Each of the 9 films with (100) faces below was calculated with PBEsol in the unnamed code, and the table gives the resulting minimum direct gap, electron affinity and ionisation energy.

<table>
<tr><th>crystal</th><th>crystal structure</th><th>film</th><th>minimum direct gap (eV)</th><th>electron affinity (eV)</th><th>ionisation energy (eV)</th></tr>
<tr><td>MgBi2O6(100)</td><td>P4_2/mnm</td><td>4.9 Å</td><td>0.8</td><td>6.98</td><td>7.8</td></tr>
<tr><td>ZrTiO4(100)</td><td>Pmma</td><td>9.7 Å</td><td>2.7</td><td>4.21</td><td>6.5</td></tr>
<tr><td>TaZn2N3(100)</td><td>Cmc2_1</td><td>9.7 Å</td><td>2.4</td><td>3.61</td><td>5.8</td></tr>
<tr><td>ZnO(100)</td><td>P4_2/mnm</td><td>11.0 Å</td><td>1.0</td><td>4.71</td><td>5.7</td></tr>
<tr><td>AlGa2In3P6(100)</td><td>C2</td><td>18.0 Å</td><td>1.2</td><td>4.17</td><td>5.3</td></tr>
<tr><td>Ga3As2P(100)</td><td>Imm2</td><td>3.9 Å</td><td>1.8</td><td>3.73</td><td>5.3</td></tr>
<tr><td>Sr2ZrHfO6(100)</td><td>I4/m</td><td>5.7 Å</td><td>3.9</td><td>1.62</td><td>5.3</td></tr>
<tr><td>Zn2GeSnAs4(100)</td><td>I-4</td><td>11.5 Å</td><td>0.6</td><td>4.55</td><td>5.0</td></tr>
<tr><td>SiGe2Pb(100)</td><td>Pmn2_1</td><td>8.4 Å</td><td>0.3</td><td>4.52</td><td>4.7</td></tr>
</table>

The largest electron affinity in the set belongs to MgBi2O6(100) at 6.98 eV, the smallest to Sr2ZrHfO6(100) at 1.62 eV. The minimum direct gap and the electron affinity tend to run against each other. A larger minimum direct gap usually comes with a smaller electron affinity. This does not hold for MgBi2O6(100) against SiGe2Pb(100). With 0.8 eV its minimum direct gap is larger than the 0.3 eV of SiGe2Pb(100), but its electron affinity is larger: 6.98 eV compared with 4.52 eV.